PET-MAD-S 1.6+D3(BJ) calculations in UPET 0.3.1 gave the minimum optical phonon frequency, formation energy, volume per atom and maximum zone-centre phonon frequency without LO shift listed here for 7 crystals of three elements.

| crystal | structure | min. optical phonon at Γ (cm⁻¹) | formation energy (eV/atom) | volume per atom (Å³) | max. phonon at Γ, no LO shift (cm⁻¹) |
|---|---|---|---|---|---|
| Sb2TeSe2 | R3m | 47.8 | −0.2485 | 28.892 | 193.7 |
| ScAuCl4 | C2/m | −113.0 | −1.6205 | 24.911 | 321.5 |
| Al3SbAs2 | Imm2 | 77.0 | −0.4486 | 24.598 | 355.4 |
| ZnHgS2 | P-4m2 | 31.2 | −0.6472 | 22.258 | 305.9 |
| MoAsBr | R3m | 143.2 | −0.3602 | 20.529 | 315.7 |
| Ge4SeS7 | P3m1 | 20.4 | −0.3465 | 20.006 | 417.1 |
| InB3N4 | Imm2 | −319.2 | −0.2047 | 11.610 | 1661.4 |

Of all entries, Sb2TeSe2 has the largest volume per atom (28.892 Å³) and InB3N4 the smallest volume per atom (11.610 Å³). A higher maximum zone-centre phonon frequency without LO shift tends to go with a smaller volume per atom.

One exception is ScAuCl4 compared with ZnHgS2: a higher maximum zone-centre phonon frequency without LO shift (321.5 cm⁻¹ against 305.9 cm⁻¹), but a larger volume per atom (24.911 Å³ against 22.258 Å³). Al3SbAs2 and MoAsBr are another exception: Al3SbAs2 has the higher maximum zone-centre phonon frequency without LO shift (355.4 cm⁻¹ against 315.7 cm⁻¹), but its volume per atom is larger (24.598 Å³ against 20.529 Å³).

In this table a negative frequency denotes an imaginary mode. Its presence means the structure is unstable as given.